The following values of bulk modulus and volume per atom for 14 crystals that contain niobium are calculated, not measured. The calculations used PBEsol as implemented in the unnamed plane-wave code. The mean atomic mass column is derived from the formula, not from the calculations.

| crystal | bulk modulus (GPa) | volume per atom (Å³) | mean atomic mass (u) |
|---|---|---|---|
| NbW2CN2 (P3m1) | 375.17 | 10.36 | 83.44 |
| Ta2Nb3CN4 (I4/mmm) | 331.12 | 10.63 | 70.87 |
| TaNb2C3 (P-3m1) | 328.25 | 10.99 | 67.13 |
| NbMo3 (Fm-3m) | 255.67 | 15.80 | 95.19 |
| Nb3Ir (Pm-3n) | 239.48 | 16.71 | 117.73 |
| TaNbMoP3 (P3m1) | 215.99 | 15.04 | 77.12 |
| Nb5W2 (I4/mmm) | 215.40 | 16.87 | 118.89 |
| NbMnInCo (F-43m) | 204.54 | 14.06 | 80.40 |
| Nb8Ru (I4/mmm) | 201.06 | 16.95 | 93.81 |
| Nb7W (Im-3m) | 198.14 | 17.20 | 104.27 |
| LuNbO4 (P2_1) | 167.74 | 11.49 | 55.31 |
| NbZn2 (cubic Laves) | 160.36 | 14.44 | 74.56 |
| NbGaPb2O6 (Amm2) | 126.63 | 12.70 | 67.30 |
| NaLiNb2O6 (R3) | 83.41 | 11.91 | 31.17 |

As a rule, though not always, a larger volume per atom comes with a higher mean atomic mass. The tendency does not hold for NbGaPb2O6 and NbW2CN2. Although NbGaPb2O6 has a larger volume per atom (12.70 Å³, against 10.36 Å³ for NbW2CN2), its mean atomic mass of 67.30 u is lower than the 83.44 u of NbW2CN2. The 3 crystals that contain carbon have a mean volume per atom of 10.66 Å³. For the remainder the mean is 14.83 Å³.